# Summary of band gap and volume per atom for crystals that contain gallium

The table lists the band gap and volume per atom of 13 crystals that contain gallium, calculated with r2SCAN in VASP 6.6.1.

```
crystal,band gap (eV),volume per atom (Å³)
ScGa2N3 (Immm),2.1,10.174
LuGaO3 (P6_3/mmc),3.0,12.012
AlGa3 (Cu3Au type),0.0,17.082
AlGa3O6 (R3),4.1,9.383
Ga3Ru (P4_2/mnm),0.6,17.562
ScAl3Ga4N8 (Pm),3.2,11.408
Ga2PN (Pmc2_1),0.6,15.424
AlGaIn2Sb4 (Amm2),0.2,32.076
GaInPt (half-Heusler),0.0,19.846
Sr2AlGaGe2 (Pmm2),0.0,25.159
Ga4SbAs3 (P3m1),0.0,24.265
Ga2In2As3P (P3m1),0.5,24.930
ScAl2GaO6 (Imm2),3.3,9.326
```

Crystals with a larger volume per atom mostly had a smaller band gap. A counterexample was Ga2In2As3P compared with AlGa3. Its volume per atom of 24.930 Å³ exceeded the 17.082 Å³ of AlGa3, but its band gap of 0.5 eV was larger than the 0.0 eV of AlGa3.